On the band gap and mean nearest-neighbour distance of crystals that contain sulfur

The following table holds the band gap and mean nearest-neighbour distance of 6 crystals that contain sulfur. Each value was obtained from an r2SCAN calculation in GPAW.

\begin{tabular}{lrr}
\hline
crystal & band gap (eV) & mean nearest-neighbour distance (Å) \\
\hline
Cu3AsS4 (P-43m) & 0.000 & 2.27 \\
Rh3Pb2S2 (R-3m) & 0.000 & 2.48 \\
GeS (NiAs type) & 0.000 & 2.72 \\
Hf3As2S3 (P-62m) & 0.000 & 2.58 \\
K2S (antifluorite) & 2.785 & 3.20 \\
CdSn3S4 (Pm-3m) & 0.000 & 2.86 \\
\hline
\end{tabular}

The band gap broadly follows the mean nearest-neighbour distance.